# Table of density of states near the Fermi level, net spin moment per atom and mean nearest-neighbour distance for single layers

This page collects density of states near the Fermi level, net spin moment per atom and mean nearest-neighbour distance for 9 single layers. All values come from AM05 calculations in SIESTA.

\begin{tabular}{lrrr}
\hline
crystal & DOS within 0.2 eV of the Fermi level (states/eV per atom) & net moment per atom (μB) & mean nearest-neighbour distance (Å) \\
\hline
VClO & 0.868 & 0.67 & 2.09 \\
Mn2GeO2 & 0.525 & 1.10 & 1.89 \\
MnCrS2Br2 & 0.425 & 1.15 & 2.41 \\
HfMoTe2Se2 & 0.601 & 0.00 & 2.64 \\
CoRuCl6 & 0.932 & 0.09 & 2.25 \\
FeClO & 1.010 & 1.32 & 2.04 \\
FeCl2 & 0.804 & 1.33 & 2.44 \\
CrCoS2Br2 & 0.252 & 0.48 & 2.33 \\
CrNiS2Br2 & 0.461 & 0.46 & 2.34 \\
\hline
\end{tabular}

Across the table, mean nearest-neighbour distance and net spin moment per atom vary without a clear pattern between them.